Listed are 13 crystals of space group Pm with their density and mean nearest-neighbour distance, as calculated with PET-OMat-S in UPET 0.3.1. The mean atomic mass column follows directly from each formula and was not calculated.

| crystal | density (g/cm³) | mean atomic mass (u) | mean nearest-neighbour distance (Å) |
|---|---|---|---|
| Si3GeSnPbN8 | 5.5 | 42.49 | 1.8120 |
| Mg3Zn5O8 | 4.4 | 32.99 | 1.9944 |
| Ta3Nb3C2N4 | 10.5 | 75.13 | 2.1067 |
| AlIn2PN2 | 5.2 | 52.60 | 2.1310 |
| GaIn3Sb2N2 | 6.1 | 85.71 | 2.2813 |
| In2AsN | 6.0 | 79.64 | 2.3398 |
| TiNi2PtSi4 | 7.0 | 59.08 | 2.3931 |
| Fe3Co2Ni3 | 9.0 | 57.69 | 2.4480 |
| Pd7IrSi6Ge2 | 8.4 | 78.18 | 2.4561 |
| Co6NiRu | 9.4 | 64.17 | 2.4838 |
| Al2Ga2BiAs3 | 5.0 | 78.39 | 2.5244 |
| Ta2PtWGe4 | 13.0 | 128.92 | 2.6035 |
| MgZn3Cd4Te5Se3 | 5.2 | 96.56 | 2.6409 |

MgZn3Cd4Te5Se3 has the largest mean nearest-neighbour distance in the table, 2.6409 Å. The smallest mean nearest-neighbour distance, 1.8120 Å, belongs to Si3GeSnPbN8. Where the mean nearest-neighbour distance is larger, the mean atomic mass is mostly higher as well. The trend does not hold for Co6NiRu and GaIn3Sb2N2. With 2.4838 Å against 2.2813 Å, the mean nearest-neighbour distance of Co6NiRu is larger, while its mean atomic mass, 64.17 u against 85.71 u, is lower.